Below, the change in volume per atom and distance to the site's neighbours are listed for 11 tellurium-doped crystals. These values were obtained from calculations with PET-OMat-S in UPET.

| crystal | crystal structure | defect | change in volume (%) | mean distance to neighbours (Å) |
|---|---|---|---|---|
| BaClF | P4/nmm | Te-doped, cell of 24 atoms | 3.69 | 3.477 |
| SrClF | P4/nmm | Te-doped, cell of 24 atoms | 4.82 | 3.455 |
| InSb | zinc blende | Te-doped, cell of 32 atoms | 0.97 | 2.998 |
| ZnSb | Pbca | Te-doped, cell of 32 atoms | 0.36 | 2.886 |
| Ga2In3AsP4 | R3m | Te-doped, cell of 30 atoms | 2.92 | 2.826 |
| Ge | diamond | Te-doped, cell of 32 atoms | 2.68 | 2.765 |
| Al7Sb3As4 | R3m | Te-doped, cell of 42 atoms | 0.15 | 2.734 |
| TaNbP2 | Cm | Te-doped, cell of 36 atoms | 1.71 | 2.689 |
| MgO | rock salt | Te-doped, cell of 54 atoms | 4.26 | 2.365 |
| BiFeO3 | R3c | Te-doped, cell of 30 atoms | 1.17 | 2.253 |
| HfO2 | P4_2/nmc | Te-doped, cell of 48 atoms | 0.98 | 2.164 |

When the crystals are compared by distance to the site's neighbours and by change in volume per atom, no clear connection between the two is found. The largest change in volume per atom in the table is found for Te-doped SrClF (4.82 %), and the smallest for Te-doped Al7Sb3As4 (0.15 %).